The table below lists effective electron mass and volume per atom for 12 crystals of space group Imm2, all calculated with PBEsol in VASP 6.6.1.

| crystal | electron mass (mₑ) | volume per atom (Å³) |
|---|---|---|
| ZrHfSiGeO8 | 0.428 | 10.599 |
| ZrHfPb2O6 | 0.333 | 14.273 |
| Ag5IBrCl3 | 0.208 | 22.054 |
| Cs3KAg4O4 | 0.438 | 25.270 |
| Na3P2NO6 | 2.268 | 14.739 |
| HfSiGeSnO8 | 0.300 | 10.439 |
| BaCaSn2O6 | 0.330 | 13.431 |
| MgCd2SeS2 | 0.151 | 25.131 |
| MgZnW2N4 | 0.602 | 9.716 |
| Sc2Ga3Sb5 | 0.482 | 31.224 |
| BaSrPb2O6 | 0.465 | 15.337 |
| AlInCu2O4 | 0.542 | 11.778 |

Between MgCd2SeS2, at 0.151 mₑ, and Na3P2NO6, at 2.268 mₑ, lie all other effective electron masses of the table. Sorting the table by volume per atom does not bring the effective electron masses into any clear order.

Not all of these crystals need exist outside of calculations, since calculations of this kind do not show whether they can be made.